Calculated density and density of states near the Fermi level of crystals that contain oxygen

For 9 crystals that contain oxygen, density and density of states near the Fermi level were computed. The method was SG4, and the program was VASP. The table shows the results.

| crystal | structure | density (g/cm³) | DOS within 0.2 eV of the Fermi level (states/eV per atom) |
|---|---|---|---|
| CoPdO2 | R-3m | 8.141 | 0.19 |
| BaGeO3 | cubic perovskite | 7.191 | 0.18 |
| VGaO2 | R-3m | 5.920 | 0.62 |
| CoPtO2 | R-3m | 11.798 | 0.19 |
| NbGaO2 | R-3m | 6.547 | 0.35 |
| BaPbO3 | cubic perovskite | 8.284 | 0.39 |
| Ca2Ni2O5 | P4/mmm | 4.643 | 0.66 |
| Zr3O | R-3c | 6.876 | 0.43 |
| TaGaO2 | R-3m | 9.280 | 0.31 |

A higher density mostly goes with a lower density of states near the Fermi level. TaGaO2 and BaGeO3 break the trend. The density is higher for TaGaO2 (9.280 g/cm³) than for BaGeO3 (7.191 g/cm³). The density of states near the Fermi level is higher for TaGaO2 (0.31 states/eV per atom) than for BaGeO3 (0.18 states/eV per atom). The density of states near the Fermi level is highest for Ca2Ni2O5 (0.66 states/eV per atom) and lowest for BaGeO3 (0.18 states/eV per atom).